### Volume per atom, density, lattice parameter c and band gap of crystals of space group R-3c that contain bromine

The following table gives calculated volume per atom, density, lattice parameter c and band gap for 6 crystals of space group R-3c that contain bromine. The calculations used PBEsol and were carried out with the unnamed plane-wave code.

| crystal | volume per atom (Å³) | density (g/cm³) | c (Å) | band gap (eV) |
|---|---|---|---|---|
| Cs6BrCl3O | 38.24 | 3.9 | 17.049 | 2.25 |
| Cs6Br3ClO | 40.54 | 4.1 | 16.688 | 2.07 |
| Cs6Br4O | 41.44 | 4.1 | 17.199 | 2.06 |
| Na2Br3 | 27.82 | 3.4 | 15.312 | 0.00 |
| K2Br3 | 35.09 | 3.0 | 15.999 | 0.00 |
| Ag2Br3 | 25.20 | 6.0 | 18.570 | 0.00 |

As a tendency, the lattice parameter c is larger for crystals whose density is higher. Cs6Br3ClO and Cs6BrCl3O run against the tendency: with a density of 4.1 g/cm³ against 3.9 g/cm³, Cs6Br3ClO has the higher density, whereas its lattice parameter c, 16.688 Å against 17.049 Å, is smaller. Values of the lattice parameter c lie between 15.312 Å, for Na2Br3, and 18.570 Å, for Ag2Br3.

Band gaps calculated with PBEsol are usually smaller than measured ones.